Crystals that contain germanium: volume per atom, band gap and effective electron mass

The table below gives the volume per atom, band gap and effective electron mass of 6 crystals that contain germanium, as calculated with LDA in VASP 6.6.1.

| crystal | volume per atom (Å³) | band gap (eV) | electron mass (mₑ) |
|---|---|---|---|
| In2Cd3GeO8 (Cm) | 13.2 | 0.31 | 0.15 |
| Si4GeC5 (R3m) | 10.5 | 1.16 | 0.30 |
| KGe3P3 (Pmc2_1) | 24.0 | 0.93 | 0.43 |
| SiGeO4 (Pc) | 14.5 | 4.52 | 0.52 |
| ZrPtGe (half-Heusler) | 18.9 | 1.28 | 1.11 |
| Hf5GeN8 (I-4) | 12.3 | 1.61 | 3.89 |

Crystals with a larger effective electron mass tend, on the whole, to have a larger band gap as well. Compare KGe3P3 and Si4GeC5: the effective electron mass is larger for KGe3P3 (0.43 mₑ against 0.30 mₑ), whereas the band gap of KGe3P3 is smaller (0.93 eV against 1.16 eV). This does not follow the tendency. The values of band gap lie between 0.31 eV, found for In2Cd3GeO8, and 4.52 eV, found for SiGeO4.